# Computed shear modulus and longitudinal speed of sound of crystals of space group P6_3mc that contain sulfur

Using UPET with PET-OMat-S, we computed the shear modulus and longitudinal speed of sound of 7 crystals of space group P6_3mc that contain sulfur. The results are listed in the table.

| crystal | shear modulus (GPa) | longitudinal speed of sound (km/s) |
|---|---|---|
| La4CdS6O | 27.9 | 4.4 |
| ZnBeS2 | 44.7 | 6.4 |
| ZnS | 34.5 | 5.4 |
| Li2SeS | 15.9 | 4.4 |
| CdS | 18.0 | 4.1 |
| HgS | 16.6 | 3.1 |
| Na6ZnSe3S | 11.4 | 3.8 |

Of all the crystals in the table, ZnBeS2 had the highest shear modulus (44.7 GPa), and Na6ZnSe3S had the lowest shear modulus (11.4 GPa). When the crystals were compared, those with a higher shear modulus mostly also had a higher longitudinal speed of sound. CdS and Li2SeS went against this. With 18.0 GPa, CdS had a higher shear modulus than Li2SeS, which had 15.9 GPa. Even so, the longitudinal speed of sound of CdS, 4.1 km/s, was lower than that of Li2SeS, 4.4 km/s. The shear modulus decreased steadily along the series ZnS 34.5 GPa, CdS 18.0 GPa, HgS 16.6 GPa, in which one element moved down its group.